Calculated minimum direct gaps for crystals that contain sulfur

This table collects calculated minimum direct gaps for 9 crystals that contain sulfur. The method throughout is PBEsol0, and the program is the unnamed code. Before these calculations, the structures had been relaxed with another method, PBE. The mean atomic mass needs no calculation of this kind, since it is fixed by the formula of each crystal.

```
crystal    structure  mean atomic mass (u)  minimum direct gap (eV)
Mg2ZnSe2S      I-4m2                  50.7                    3.613
Mg3ZnSe3S        R3m                  50.9                    3.733
Zn3CdS4         P3m1                  54.6                    3.188
KBiS2           R-3m                  78.0                    3.011
ZnCd2Se2S      I-4m2                  80.0                    2.253
ZnCd3Se3S        R3m                  83.9                    2.163
YAuS2           P3m1                  87.5                    1.444
ZnPb2Se2S      I-4m2                 111.6                    2.130
ZnPb3Se3S        R3m                 119.5                    2.630
```

As a rule, crystals with a larger minimum direct gap have a lower mean atomic mass, though the tendency is not strict. Compare ZnPb3Se3S with ZnCd3Se3S: the minimum direct gap of ZnPb3Se3S is larger (2.630 eV against 2.163 eV), while its mean atomic mass is higher (119.5 u against 83.9 u). This runs against the tendency.